# Calculated maximum atomic spin moment, degree of spin polarisation near the Fermi level and Fermi velocity of crystals that contain palladium

Calculated maximum atomic spin moment, degree of spin polarisation near the Fermi level and Fermi velocity are given for 6 crystals that contain palladium, using PBE as implemented in VASP.

```
crystal,structure,max. spin moment of an atom (μB),degree of spin polarisation (%),mean Fermi velocity (×10⁵ m/s)
MnCoPdPt,P4mm,3.3,15,2.43
Co3Pd,Cmmm,1.8,78,2.72
FePdRh2,P4mm,2.9,6,2.75
Ni2PdPt,R3m,0.8,65,2.76
FePd3,Fm-3m,3.3,47,2.98
Co2Pd,P-3m1,1.8,62,3.66
```

In general, maximum atomic spin moment falls as degree of spin polarisation near the Fermi level rises in this set. For FePd3 and FePdRh2, the trend is reversed: 47 % against 6 % in degree of spin polarisation near the Fermi level, but 3.3 μB against 2.9 μB in maximum atomic spin moment, so the maximum atomic spin moment of FePd3 is larger.